### Computed elastic constant C13 and longitudinal speed of sound of crystals that contain indium

Below are 8 crystals that contain indium. Their elastic constant C13 and longitudinal speed of sound come from calculations with PET-OMAD-S, run in UPET. Unlike the other columns, the mean atomic mass was not computed. It is simply read off from the formula.

| crystal | structure | C13 (GPa) | mean atomic mass (u) | longitudinal speed of sound (km/s) |
|---|---|---|---|---|
| Sc4InN5 | I4/m | 113 | 36 | 8.419 |
| Y3Sc2InN6 | P3m1 | 91 | 46 | 7.342 |
| Al2InP3 | I-4m2 | 60 | 44 | 6.152 |
| In2CuAsS2 | I-4m2 | 54 | 72 | 4.286 |
| In4CuAg | I422 | 54 | 105 | 3.214 |
| In2PN | P3m1 | 54 | 69 | 4.844 |
| AlIn2Bi2P | I-4m2 | 36 | 118 | 3.364 |
| Y3Mg2In | P-3m1 | 17 | 72 | 4.011 |

- Most crystals with a higher longitudinal speed of sound also have a higher elastic constant C13. This is a tendency, not a strict rule.
- The tendency does not hold everywhere. Take Y3Mg2In and In4CuAg. The longitudinal speed of sound of Y3Mg2In is 4.011 km/s and that of In4CuAg is 3.214 km/s, so Y3Mg2In has the higher longitudinal speed of sound. Even so, the elastic constant C13 of Y3Mg2In is lower than that of In4CuAg, 17 GPa compared with 54 GPa.
- Of all the crystals here, Sc4InN5 has the highest elastic constant C13, with 113 GPa. The lowest elastic constant C13 is found for Y3Mg2In, with 17 GPa.